## Crystals of space group Pm that contain oxygen compared by band gaps

Below are 15 crystals of space group Pm that contain oxygen. Their band gaps were calculated using PBE as implemented in GPAW. Before the calculations, the structures were relaxed using PBEsol. The mean atomic mass column is derived from the formula and is not a result of the runs.

| crystal | mean atomic mass (u) | band gap (eV) |
|---|---|---|
| NaAuH2O2 | 42 | 0.00 |
| Ti2TaNbO8 | 41 | 0.00 |
| Ag2H2SO | 44 | 0.00 |
| ZnBe3TeO3 | 34 | 0.00 |
| ZnBe3SeO3 | 27 | 0.43 |
| TaSbO5 | 55 | 1.08 |
| ZnBe3SO3 | 22 | 1.52 |
| TaNbO5 | 51 | 1.56 |
| Sc2AlGaCd2O8 | 39 | 2.07 |
| Lu4S3O3 | 84 | 2.17 |
| Zr2HfPb3O9 | 75 | 2.64 |
| Ge2SeSO6 | 35 | 2.66 |
| ZrHfSn2O8 | 53 | 2.73 |
| RbLiH2O2 | 21 | 3.10 |
| CsLiH2O2 | 29 | 3.11 |

The mean atomic mass and the band gap do not appear to be related here in any clear way. The band gap decreases step by step along ZnBe3SO3 1.52 eV, ZnBe3SeO3 0.43 eV, ZnBe3TeO3 0.00 eV, in which only one element changes down its group.